### Table of formation energy, density and volume per atom: crystals of space group I4/mmm

The formation energy, density and volume per atom of 19 crystals of space group I4/mmm were computed with the unnamed plane-wave code, using r2SCAN, and are shown in the following table. The mean atomic mass is given by the formula of each crystal and was not computed.

```
crystal       formation energy (eV/atom)  density (g/cm³)  mean atomic mass (u)  volume per atom (Å³)
ZrPt8                             -0.546             19.4                183.54                 15.72
TiAu8                             -0.110             17.2                180.40                 17.39
W2Mo3                             -0.005             13.8                131.11                 15.74
TlPd3                             -0.255             13.2                130.91                 16.53
TaPd8                             -0.335             12.7                114.70                 15.03
HgPb2H6                            0.499              9.1                 69.00                 12.56
In4Au                             -0.060              9.1                131.25                 23.98
MoGe2                             -0.098              8.9                 80.40                 15.04
HfCu2Si2                          -0.395              8.6                 72.35                 14.02
In2Cd5Ag                           0.031              8.5                112.44                 21.90
VGe2                              -0.081              7.5                 65.40                 14.48
Zr2Sb                             -0.754              7.4                101.40                 22.68
Y7ScIn4N12                        -1.270              6.5                 53.94                 13.80
HfTi3O8                           -3.189              6.5                 37.51                  9.60
ZrV2N3                            -1.330              6.5                 39.19                 10.04
Sc2In2As3N                        -0.678              5.9                 69.79                 19.79
K2LaScNb4O12                      -2.841              5.3                 41.28                 12.85
AlGa3P2N2                          0.179              5.2                 40.76                 13.08
Al4Ag                              0.000              4.4                 43.16                 16.16
```

Of the crystals in the table, In4Au has the largest volume per atom (23.98 Å³) and HfTi3O8 the smallest (9.60 Å³). In most cases, the crystals with a higher mean atomic mass are also those with a larger volume per atom.

One exception is ZrPt8. Its mean atomic mass is higher than that of Zr2Sb (183.54 u against 101.40 u), and still its volume per atom, at 15.72 Å³, is smaller than that of Zr2Sb, at 22.68 Å³. Another such case is TaPd8 compared with Sc2In2As3N. The mean atomic mass of TaPd8, 114.70 u, is higher than the 69.79 u found for Sc2In2As3N, yet the volume per atom of TaPd8 (15.03 Å³) is smaller than that of Sc2In2As3N (19.79 Å³).